## Elastic constant C13, elastic constant C12, effective electron mass and elastic constant C44 for crystals of three elements

Calculations with PBE in the unnamed code gave the elastic constant C13, elastic constant C12, effective electron mass and elastic constant C44 shown here. The set covers 6 crystals of three elements.

```
crystal            C13 (GPa)  C12 (GPa)  electron mass (mₑ)  C44 (GPa)
Ti3Si3N8 (P-6)        109.68        160                 1.2       51.2
SiSnC2 (P6_3mc)        55.14         85                 0.3       91.8
Sc3Ga2N5 (I4/mmm)     141.39         50                 0.3      156.7
Pb6TeSe5 (P3m1)        11.76         44                 0.2       10.1
B2PN (P-4m2)          107.99         36                 0.3      237.4
KBiTe2 (R-3m)          16.09         13                 0.1       15.6
```

In most cases, where the elastic constant C12 is higher, the effective electron mass is larger. Pb6TeSe5 goes against this. Its elastic constant C12 is higher than that of B2PN (44 GPa against 36 GPa). Yet its effective electron mass is smaller (0.2 mₑ against 0.3 mₑ). Split the table by whether the crystals contain nitrogen. The 3 that do have a mean effective electron mass of 0.6 mₑ. The others have 0.2 mₑ.